Calculations with PBE in CP2K gave the band gap and formation energy of 7 crystals that contain oxygen, which are collected in the table below.

| crystal | structure | band gap (eV) | formation energy (eV/atom) |
|---|---|---|---|
| Na5In3O4 | C2/m | 0.00 | -0.8564 |
| HfCdO3 | Cm | 2.06 | -2.4694 |
| TiWO4 | Pnc2 | 0.00 | -2.3920 |
| MgZnO2 | Pmmn | 1.82 | -1.9119 |
| AlAu2PbO4 | P-3m1 | 0.00 | -1.0158 |
| NaNbO3 | R3c | 2.85 | -2.4846 |
| LaGaO3 | Pnma | 3.24 | -2.6098 |

The formation energy ranged from -2.6098 eV/atom for LaGaO3 to -0.8564 eV/atom for Na5In3O4. A lower formation energy was usually found in the crystals whose band gap was larger. Compared with TiWO4, MgZnO2 had a larger band gap, 1.82 eV against 0.00 eV, and yet a higher formation energy, -1.9119 eV/atom against -2.3920 eV/atom, contrary to the tendency.